On the substitution energy and change in volume per atom of point defects in crystals that contain cadmium

The table below collects the substitution energy and change in volume per atom of 8 point defects in crystals that contain cadmium, all of which were calculated with PBE in VASP 6.6.1.

\begin{tabular}{lrrrr}
\hline
crystal & crystal structure & defect & substitution energy (eV) & change in volume (\%) \\
\hline
Cd2SeS & P3m1 & As-doped, cell of 36 atoms & 2.1 & 0.65 \\
Ga2CdO4 & spinel & In-doped, cell of 28 atoms & 0.8 & 2.40 \\
Zn2CdSeS2 & Imm2 & Cl-doped, cell of 30 atoms & 0.7 & 1.27 \\
CdAl2O4 & spinel & In-doped, cell of 28 atoms & 0.7 & 0.93 \\
Cd3SeS2 & P3m1 & Ga-doped, cell of 36 atoms & 0.7 & -0.20 \\
Cd2TeSe & P-4m2 & I-doped, cell of 32 atoms & 0.6 & 2.84 \\
Li2CdPb & Heusler & Al-doped, cell of 32 atoms & 0.4 & -0.96 \\
ZnCdO2 & R3m & F-doped, cell of 28 atoms & -1.1 & 1.01 \\
\hline
\end{tabular}

Of all the crystals listed, I-doped Cd2TeSe shows the largest change in volume per atom (2.84 %), while the smallest change in volume per atom belongs to Al-doped Li2CdPb (-0.96 %). The change in volume per atom offers little guidance as to the substitution energy here, since the two show no clear connection across the table. The defect energies are those of neutral defects, with atoms exchanged with the pure elements.